## Computed volume per atom and density of selected crystals of space group I4/mmm that contain nitrogen

Using the unnamed code with PBEsol, the volume per atom and density of 12 crystals of space group I4/mmm that contain nitrogen were calculated, and they are listed in the following table.

```
crystal	volume per atom (Å³)	density (g/cm³)
YSc2BN4	11.269	4.525
YSc2AlN4	11.424	4.757
YSc2N3	12.300	4.969
YSc2GaN4	11.677	5.414
YSc2InN4	12.381	5.862
ZrCr2N3	9.896	6.635
Ti5In2CoN2	13.724	6.726
Hf2Si3N5	10.179	8.341
Ta2V3CN4	9.454	10.236
ZrTa2Nb2N5	10.770	10.931
Hf4CN2	13.310	13.438
Hf4CN3	11.621	13.717
```

No clear connection between the density and the volume per atom can be seen in this table. Density equals the mean atomic mass divided by the volume per atom. With the mass in u and the volume in Å³, multiplying by 1.6605 gives the density in g/cm³. A similar density does not mean a similar volume per atom here: ZrCr2N3 and Ti5In2CoN2 have 6.635 g/cm³ and 6.726 g/cm³, but 9.896 Å³ and 13.724 Å³. Taking the 3 crystals that contain carbon separately, their mean density is 12.464 g/cm³, compared with 6.462 g/cm³ for the remaining crystals. The series YSc2BN4 4.525 g/cm³, YSc2AlN4 4.757 g/cm³, YSc2GaN4 5.414 g/cm³, YSc2InN4 5.862 g/cm³ differs in only one element, taken further down the same group each time, and the density increases throughout.

The results say nothing about whether each crystal can be made. Some of them have been described only on paper.